The table that follows gathers 10 crystals with the cubic Laves structure together with their volumes per atom. The values are not measured but calculated, with PBE as implemented in VASP. The mean atomic mass is derived from the formula of each crystal and not from the calculations.

```
crystal  mean atomic mass (u)  volume per atom (Å³)
V2Co                    53.61                 12.66
RhOs2                  161.12                 15.48
Re2W                   185.42                 15.88
Co2Bi                  108.95                 16.15
PtW2                   187.59                 16.75
As2Se                   76.27                 20.41
Sc2Si                   39.33                 20.57
CaTa2                  133.99                 22.98
RbCd2                  103.43                 34.37
Rb2Ru                   90.67                 35.10
```

Of the crystals in the table, Rb2Ru has the largest volume per atom, 35.10 Å³, and V2Co the smallest, 12.66 Å³. I can see no clear relation between mean atomic mass and volume per atom in this table.

With PBE, one should expect volumes slightly above the measured values and densities slightly below them.